Screening results: band gap and surface energy for films with (11-20) faces

This table brings together the band gap and surface energy of 10 films with (11-20) faces. The numbers come from calculations with PBEsol in GPAW.

```
crystal            crystal structure    film  band gap (eV)  surface energy (J/m²)
Re(11-20)                        hcp  11.0 Å            0.0                   3.55
TiNbCN(11-20)                    R3m   9.2 Å            0.0                   3.09
TaMoCN(11-20)                   P3m1   8.7 Å            0.0                   2.89
Hf2NiPtGe2(11-20)                R3m   4.2 Å            0.2                   2.07
Zn3CdO4(11-20)                  P3m1   4.9 Å            1.3                   0.93
GaInAsN(11-20)                  P3m1   5.6 Å            0.5                   0.77
Ga2SbAs(11-20)                   R3m   6.3 Å            0.0                   0.61
CuH(11-20)                  wurtzite   7.1 Å            0.8                   0.54
Rb2PdC2(11-20)                 P-3m1   8.0 Å            0.9                   0.35
CdTe(11-20)                 wurtzite  13.8 Å            1.4                   0.24
```

At the top of the range, the surface energy of Re(11-20) is highest, at 3.55 J/m². At the bottom sits CdTe(11-20), with 0.24 J/m². Crystals with a higher surface energy mostly have a smaller band gap, though the trend is not strict. Compare Hf2NiPtGe2(11-20) with Ga2SbAs(11-20): the surface energy is higher for Hf2NiPtGe2(11-20) (2.07 J/m² against 0.61 J/m²), while the band gap is larger (0.2 eV against 0.0 eV).